# Calculated volume per atom, density and extinction coefficient at 193 nm of crystals that contain silicon

Calculations with SCAN in VASP 6.6.1 gave the volume per atom, density and extinction coefficient at 193 nm of 11 crystals that contain silicon. The table below shows the results.

```
crystal	structure	volume per atom (Å³)	density (g/cm³)	extinction coefficient at 193 nm
MgSiO3	Cmcm	8.059	4.14	0.05
Cd2Si	antifluorite	21.726	6.44	1.92
MgCd7Si4	P-43m	21.498	5.94	1.99
Mg3Cd5Si4	P-43m	21.165	4.89	2.07
Mg7CdSi4	P-43m	20.981	2.60	2.20
Mg2Si	antifluorite	20.960	2.03	2.21
SiSnAs2	I-42d	24.229	5.08	2.24
MgSiAs2	I-42d	23.262	3.61	2.45
FeRuSi4	Pmma	13.110	5.68	2.82
FeRuSi4	P4/mmm	13.156	5.66	2.86
WSi2	P6_222	13.189	10.07	3.63
```

Knowing the density of a crystal in this table says little about its extinction coefficient at 193 nm. WSi2 has the highest extinction coefficient at 193 nm in the table (3.63). The lowest belongs to MgSiO3 (0.05).